## Computed work function and density of states near the Fermi level of films with (100) faces

We compute the work function and density of states near the Fermi level of 12 films with (100) faces with BLYP, using SIESTA 5.4.2, and collect the results in the table. Before these calculations, we relax the crystal structures with PBE.

```
crystal	crystal structure	film	work function (eV)	DOS within 0.2 eV of the Fermi level (states/eV per atom)
Sr2CuO3(100)	Immm	3.6 Å	0.3	0.35
Ni2Pd(100)	Immm	6.6 Å	3.9	1.87
ZnAl2Ni(100)	P2_1/m	6.2 Å	3.3	0.46
WMo4(100)	C2/m	6.5 Å	3.5	1.06
HfTiN(100)	Pmn2_1	7.9 Å	2.4	0.84
Ni2PdPt(100)	–	9 Å, Pd at the surface	4.6	1.53
CuAu2Pt3(100)	C2/m	17.3 Å	4.9	0.59
WMoSi2Ge2(100)	C2/m	16.2 Å	4.0	0.45
Co2NiSi6(100)	Immm	3.8 Å	4.2	0.52
TiNiSiGe(100)	Pmn2_1	5.8 Å	3.9	0.77
IrWO4(100)	Cmmm	9.9 Å	5.2	0.61
YTiSi(100)	P4/nmm	6.1 Å	2.6	1.17
```

Across the table, the density of states near the Fermi level gives no clear guide to the work function. The density of states near the Fermi level reaches its maximum for Ni2Pd(100) (1.87 states/eV per atom) and its minimum for Sr2CuO3(100) (0.35 states/eV per atom).